## Films with (11-20) faces: mean nearest-neighbour distance and electron affinity

This table collects calculated mean nearest-neighbour distance and electron affinity for 14 films with (11-20) faces. The calculations were carried out in the unnamed plane-wave code with PBEsol.

```json
[
  {"crystal": "GaInF6(11-20)", "crystal structure": "R-3", "film": "12.9 Å", "mean nearest-neighbour distance (Å)": 1.896, "electron affinity (eV)": 6.59},
  {"crystal": "ZrZnN2(11-20)", "crystal structure": "P3m1", "film": "4.9 Å", "mean nearest-neighbour distance (Å)": 1.925, "electron affinity (eV)": 2.55},
  {"crystal": "ScZnGaO4(11-20)", "crystal structure": "R3m", "film": "8.2 Å", "mean nearest-neighbour distance (Å)": 1.926, "electron affinity (eV)": 3.40},
  {"crystal": "ScAl2InN4(11-20)", "crystal structure": "P3m1", "film": "8.3 Å", "mean nearest-neighbour distance (Å)": 1.931, "electron affinity (eV)": 3.39},
  {"crystal": "NaAlO2(11-20)", "crystal structure": "R-3m", "film": "8.6 Å", "mean nearest-neighbour distance (Å)": 1.964, "electron affinity (eV)": 1.93},
  {"crystal": "Al2InAsN2(11-20)", "crystal structure": "P3m1", "film": "5.2 Å", "mean nearest-neighbour distance (Å)": 1.988, "electron affinity (eV)": 4.69},
  {"crystal": "LaLuY2O6(11-20)", "crystal structure": "P3m1", "film": "3.7 Å", "mean nearest-neighbour distance (Å)": 2.124, "electron affinity (eV)": 1.71},
  {"crystal": "Be2CdHgS4(11-20)", "crystal structure": "P3m1", "film": "7.5 Å", "mean nearest-neighbour distance (Å)": 2.200, "electron affinity (eV)": 4.03},
  {"crystal": "Ga3As2P(11-20)", "crystal structure": "P3m1", "film": "9.9 Å", "mean nearest-neighbour distance (Å)": 2.386, "electron affinity (eV)": 4.32},
  {"crystal": "Ga3AlAs4(11-20)", "crystal structure": "R3m", "film": "10.0 Å", "mean nearest-neighbour distance (Å)": 2.436, "electron affinity (eV)": 4.37},
  {"crystal": "GaInAs2(11-20)", "crystal structure": "P3m1", "film": "8.3 Å", "mean nearest-neighbour distance (Å)": 2.495, "electron affinity (eV)": 3.92},
  {"crystal": "SrCuAs(11-20)", "crystal structure": "P6_3/mmc", "film": "4.2 Å", "mean nearest-neighbour distance (Å)": 2.517, "electron affinity (eV)": 2.69},
  {"crystal": "In5As3P2(11-20)", "crystal structure": "R3m", "film": "4.2 Å", "mean nearest-neighbour distance (Å)": 2.531, "electron affinity (eV)": 3.63},
  {"crystal": "K4PdPt(11-20)", "crystal structure": "R-3m", "film": "10.7 Å", "mean nearest-neighbour distance (Å)": 3.173, "electron affinity (eV)": 2.07}
]
```

I could not find a clear connection between the electron affinity and the mean nearest-neighbour distance in these results. The mean nearest-neighbour distance is largest for K4PdPt(11-20), at 3.173 Å, and smallest for GaInF6(11-20), at 1.896 Å.